PBE calculations in the unnamed plane-wave code give the transverse speed of sound, longitudinal speed of sound and volume per atom shown below for 7 crystals of space group P-6m2.

| crystal | transverse speed of sound (km/s) | longitudinal speed of sound (km/s) | volume per atom (Å³) |
|---|---|---|---|
| Ta2Nb3N5 | 4.573 | 7.60 | 10.940 |
| Sc2InCuO4 | 3.276 | 6.21 | 13.873 |
| Mg2TeSe | 2.291 | 4.33 | 23.842 |
| Lu2ScAlO6 | 3.343 | 6.25 | 12.522 |
| SiC | 7.250 | 11.57 | 11.079 |
| LuGaIn2O6 | 2.720 | 5.53 | 13.253 |
| Mg7Zn | 2.778 | 5.21 | 21.666 |

The volume per atom spans from 10.940 Å³ for Ta2Nb3N5 to 23.842 Å³ for Mg2TeSe. Where the longitudinal speed of sound is higher, the volume per atom is usually smaller. Compared with LuGaIn2O6, Sc2InCuO4 has a higher longitudinal speed of sound (6.21 km/s, 5.53 km/s) and still a larger volume per atom (13.873 Å³, 13.253 Å³).